### Computed density, band gap and volume per atom across crystals that contain arsenic

Calculated with r2SCAN in VASP, the density, band gap and volume per atom of 14 crystals that contain arsenic are collected in the table below. Unlike the other columns, the mean atomic mass follows directly from the formula.

\begin{tabular}{lrrrrr}
\hline
crystal & structure & mean atomic mass (u) & density (g/cm³) & band gap (eV) & volume per atom (Å³) \\
\hline
Cs3BiAs2F18 & P-3 & 46 & 4.372 & 3.83 & 17.40 \\
Al2Ga4AsP5 & P1 & 47 & 3.760 & 1.83 & 20.71 \\
Al4AsP3 & Pmm2 & 34 & 2.720 & 1.68 & 21.05 \\
Y3AgAs2Te2 & P-4m2 & 97 & 5.083 & 1.30 & 31.84 \\
Al2SbAs & Pmn2\_1 & 63 & 3.998 & 1.13 & 26.02 \\
Al5GaAs2N4 & P31m & 34 & 4.060 & 0.72 & 13.99 \\
AlGaIn2SbAs3 & Pmm2 & 84 & 5.169 & 0.56 & 27.02 \\
AlIn2Sb2As & I-4m2 & 96 & 5.136 & 0.46 & 30.99 \\
Mg6SbAs3 & R-3m & 49 & 3.328 & 0.16 & 24.57 \\
Fe3As & Pm-3n & 61 & 8.148 & 0.00 & 12.35 \\
SnAs & zinc blende & 97 & 4.955 & 0.00 & 32.45 \\
CoPtAsP & Pmm2 & 90 & 10.165 & 0.00 & 14.70 \\
In4SbAs3 & P-43m & 101 & 5.544 & 0.00 & 30.17 \\
AuSiAs & half-Heusler & 100 & 8.383 & 0.00 & 19.81 \\
\hline
\end{tabular}

The highest density in the table belongs to CoPtAsP, at 10.165 g/cm³, and the lowest to Al4AsP3, at 2.720 g/cm³. As the band gap increases, the density mostly decreases. Compare Y3AgAs2Te2 with Mg6SbAs3: the band gap is 1.30 eV against 0.16 eV, while the density is 5.083 g/cm³ against 3.328 g/cm³, so Y3AgAs2Te2 has the higher density despite the larger band gap. The comparison of AlGaIn2SbAs3 with SnAs gives one more exception. Although AlGaIn2SbAs3 has the larger band gap (0.56 eV against 0.00 eV), its density is higher than that of SnAs (5.169 g/cm³ against 4.955 g/cm³). A mean density of 4.141 g/cm³ holds for the 6 crystals that contain aluminium. The remaining ones average 6.247 g/cm³. Whether every one of these crystals can be made is not settled by such calculations. Some are known only on paper.